Fermi velocity and basal-plane Drude plasma energy of crystals of space group P4/mmm

Here we look at 7 crystals of space group P4/mmm. For each one, PBEsol calculations in GPAW 26.7.0 gave the Fermi velocity and basal-plane Drude plasma energy shown in the table.

| crystal | mean Fermi velocity (×10⁵ m/s) | basal-plane Drude plasma energy (eV) |
|---|---|---|
| TiVGe2 | 2.477 | 2.99 |
| TiVSi2 | 2.786 | 3.35 |
| Pt3Ru | 3.610 | 7.53 |
| TiVC2 | 4.407 | 4.73 |
| NiRuSi2 | 4.739 | 5.64 |
| InNiCu2 | 5.995 | 6.98 |
| AuBi | 11.161 | 8.54 |

Among these crystals, TiVGe2 has the lowest basal-plane Drude plasma energy (2.99 eV) and AuBi the highest (8.54 eV). Compare the basal-plane Drude plasma energy and Fermi velocity columns: a higher basal-plane Drude plasma energy tends to go with a higher Fermi velocity.

Not every pair follows this. For Pt3Ru and NiRuSi2 the basal-plane Drude plasma energy is 7.53 eV and 5.64 eV, and the Fermi velocity is 3.610 ×10⁵ m/s and 4.739 ×10⁵ m/s, so Pt3Ru has the higher basal-plane Drude plasma energy but the lower Fermi velocity. Take the 3 crystals that contain vanadium. Their mean basal-plane Drude plasma energy is 3.69 eV, against 7.17 eV for the others.